### Crystals of space group Cmmm compared by volume per atom and density

Below are the volume per atom and density of 8 crystals of space group Cmmm. The values are results of PBE+D3(BJ) calculations carried out with VASP. Unlike the other columns, the mean atomic mass is not calculated but taken from the formula.

| crystal | mean atomic mass (u) | volume per atom (Å³) | density (g/cm³) |
|---|---|---|---|
| NaI | 75 | 33.2 | 3.7 |
| Te | 128 | 30.2 | 7.0 |
| CaSe | 60 | 23.5 | 4.2 |
| Ge | 73 | 18.6 | 6.5 |
| TiAl2 | 34 | 15.3 | 3.7 |
| WC | 98 | 11.4 | 14.3 |
| C4F | 13 | 10.1 | 2.2 |
| C3O | 13 | 8.6 | 2.5 |

Of all crystals in the table, WC has the highest density, at 14.3 g/cm³. C4F has the lowest, at 2.2 g/cm³. A higher mean atomic mass usually goes together with a higher density in this table.

This does not hold for NaI and CaSe: NaI has the higher mean atomic mass of the two, 75 u compared with 60 u, while its density of 3.7 g/cm³ is lower than the 4.2 g/cm³ of CaSe. NaI has heavier atoms than CaSe, yet it has the lower density. The explanation is the volume per atom, which is 33.2 Å³ for NaI and 23.5 Å³ for CaSe.